**Survey of gallium-doped crystals: distance to the site's neighbours, density of states near the Fermi level and change in volume per atom**

Calculations with PBEsol in the unnamed plane-wave code give the distance to the site's neighbours, density of states near the Fermi level and change in volume per atom of the 12 gallium-doped crystals listed below.

\begin{tabular}{lrrrrr}
\hline
crystal & crystal structure & defect & mean distance to neighbours (Å) & DOS within 0.4 eV of the Fermi level (states/eV per atom) & change in volume (\%) \\
\hline
W2B & I4/mcm & Ga-doped, cell of 24 atoms & 2.47 & 0.558 & 3.0 \\
WB2 & P6\_3/mmc & Ga-doped, cell of 48 atoms & 1.91 & 0.277 & 2.6 \\
WSiC2 & R3m & Ga-doped, cell of 28 atoms & 2.04 & 0.373 & 1.4 \\
Co2NiMo2 & I4/mmm & Ga-doped, cell of 25 atoms & 2.60 & 1.147 & 0.9 \\
Co3NiB2 & Cmmm & Ga-doped, cell of 36 atoms & 2.47 & 0.933 & 0.9 \\
LaPt2Si2 & Cmme & Ga-doped, cell of 30 atoms & 2.57 & 0.502 & 0.7 \\
Ni6Pt2Si3Ge & Pm & Ga-doped, cell of 24 atoms & 2.56 & 0.376 & 0.5 \\
Ni3IrSi4 & Pm & Ga-doped, cell of 32 atoms & 2.50 & 0.287 & 0.5 \\
FeCo & CsCl type & Ga-doped, cell of 32 atoms & 2.46 & 0.681 & 0.3 \\
V3Ge & Pm-3n & Ga-doped, cell of 32 atoms & 2.65 & 1.299 & 0.2 \\
InNi3 & Cu3Au type & Ga-doped, cell of 32 atoms & 2.53 & 1.118 & -1.5 \\
Si2Ge2SnC & Cm & Ga-doped, cell of 36 atoms & 2.34 & 0.171 & -1.5 \\
\hline
\end{tabular}

Of all entries, Ga-doped V3Ge shows the largest distance to the site's neighbours and Ga-doped WB2 the smallest distance to the site's neighbours. The density of states near the Fermi level and the distance to the site's neighbours tend to rise together: a higher density of states near the Fermi level usually comes with a larger distance to the site's neighbours. Ga-doped Co3NiB2 and Ga-doped Ni6Pt2Si3Ge go against the tendency. With 0.933 states/eV per atom against 0.376 states/eV per atom, the density of states near the Fermi level of Ga-doped Co3NiB2 is higher, while its distance to the site's neighbours, 2.47 Å, is smaller than that of Ga-doped Ni6Pt2Si3Ge, 2.56 Å.